**Point defects in crystals that contain indium: maximum gap near the Fermi level and maximum shift of a host atom**

Calculated with PBE in the unnamed plane-wave code: maximum gap near the Fermi level and maximum shift of a host atom of 13 point defects in crystals that contain indium.

| crystal | crystal structure | defect | max. gap near the Fermi level (eV) | max. shift of a host atom (Å) |
|---|---|---|---|---|
| ScInN2 | P4/mmm | N vacancy (next to 4 In and 2 Sc), cell of 31 atoms | 0.3 | 0.152 |
| Al3In2Sb5 | R3m | In interstitial, cell of 31 atoms | 0.3 | 0.315 |
| AlGaIn2N4 | Pm | Al vacancy, cell of 31 atoms | 0.4 | 0.401 |
| InGaZnO4 | R3m | O interstitial, cell of 29 atoms | 0.8 | 0.674 |
| AlGaIn2O6 | P-6m2 | Ga interstitial, cell of 31 atoms | 0.9 | 1.076 |
| YSc2InN4 | R3m | Y vacancy, cell of 31 atoms | 1.1 | 0.158 |
| GaInO3 | R-3 | In interstitial, cell of 41 atoms | 1.1 | 0.528 |
| Al2InN3 | Cmc2_1 | In vacancy, cell of 47 atoms | 1.3 | 0.214 |
| Mg2Al3InO8 | Cm | O vacancy (site 6 of 8), cell of 55 atoms | 1.7 | 0.678 |
| TaInO4 | P2/c | Cu interstitial, cell of 25 atoms | 1.7 | 0.246 |
| Ga3InO6 | Cm | O vacancy (site 2 of 6), cell of 29 atoms | 1.9 | 0.196 |
| ScInO3 | P6_3/mmc | In vacancy, cell of 29 atoms | 2.3 | 1.234 |
| ScAl2InO6 | R3 | Al-on-Sc antisite, cell of 40 atoms | 3.3 | 0.179 |

Here the maximum shift of a host atom varies without a clear connection to the maximum gap near the Fermi level. Averaged over the 8 crystals that contain oxygen, the maximum shift of a host atom comes to 0.601 Å. Over the others it comes to 0.248 Å.